Table of density, effective hole mass, mean nearest-neighbour distance and formation energy for crystals of four elements

The density, effective hole mass, mean nearest-neighbour distance and formation energy of 20 crystals of four elements are tabulated below. I obtained them from calculations with LDA, carried out in VASP.

| crystal | structure | density (g/cm³) | hole mass (mₑ) | mean nearest-neighbour distance (Å) | formation energy (eV/atom) |
|---|---|---|---|---|---|
| GaIn7As2P6 | Pm | 5.1 | 0.08 | 2.4878 | −0.225 |
| Ga3InAs2P2 | Amm2 | 5.0 | 0.12 | 2.3948 | −0.297 |
| AlGaInAs3 | Cm | 5.1 | 0.10 | 2.4594 | −0.320 |
| Al2In2As3P | Pm | 4.6 | 0.38 | 2.4491 | −0.347 |
| ZnCu2SiSe4 | I-42m | 5.5 | 0.18 | 2.3350 | −0.384 |
| Ga4TeSe2S | P3m1 | 5.2 | 0.26 | 2.4325 | −0.486 |
| Zn4TeSe2S | Amm2 | 5.4 | 0.21 | 2.3807 | −0.610 |
| Mg3Cd4HgSe8 | Pm | 5.3 | 0.25 | 2.5719 | −0.752 |
| MgZn3Be2Se6 | P31m | 4.8 | 0.36 | 2.3100 | −0.791 |
| ScAlGa2Se6 | R3 | 5.4 | 0.79 | 2.5081 | −0.812 |
| Li2In2Se3S | C2 | 4.4 | 0.42 | 2.4360 | −0.893 |
| Mg3Cd4HgS8 | Pm | 4.4 | 0.42 | 2.4543 | −0.937 |
| ZrSi4GeN8 | R3m | 4.9 | 0.80 | 1.8526 | −1.093 |
| RbKPb2O3 | R-3m | 6.3 | 0.25 | 2.3796 | −1.446 |
| Sc2AlInN4 | Pmmm | 5.6 | 0.40 | 2.1373 | −1.453 |
| Rb4CaCd3Cl12 | Im-3m | 3.5 | 0.70 | 2.7580 | −1.816 |
| ZrSnPb2O6 | R3m | 8.7 | 0.82 | 2.1045 | −2.307 |
| TiZnMoO6 | Cm | 5.0 | 2.06 | 1.8107 | −2.508 |
| SrCaSn2O6 | Pmma | 6.1 | 1.87 | 2.1089 | −2.631 |
| Ca2TaSbO6 | I4/m | 6.0 | 0.35 | 2.0856 | −2.822 |

Of all entries, TiZnMoO6 shows the largest effective hole mass (2.06 mₑ), while GaIn7As2P6 shows the smallest effective hole mass (0.08 mₑ). Sorting the table by effective hole mass puts most crystals in roughly the reverse order by formation energy, so a larger effective hole mass usually means a lower formation energy.

I find that ScAlGa2Se6 and Ca2TaSbO6 break the tendency. ScAlGa2Se6 has the larger effective hole mass (0.79 mₑ to 0.35 mₑ), while its formation energy, −0.812 eV/atom, is higher than that of Ca2TaSbO6, −2.822 eV/atom. Averaged over the 5 crystals that contain oxygen, the effective hole mass is 1.07 mₑ, against 0.36 mₑ for the rest.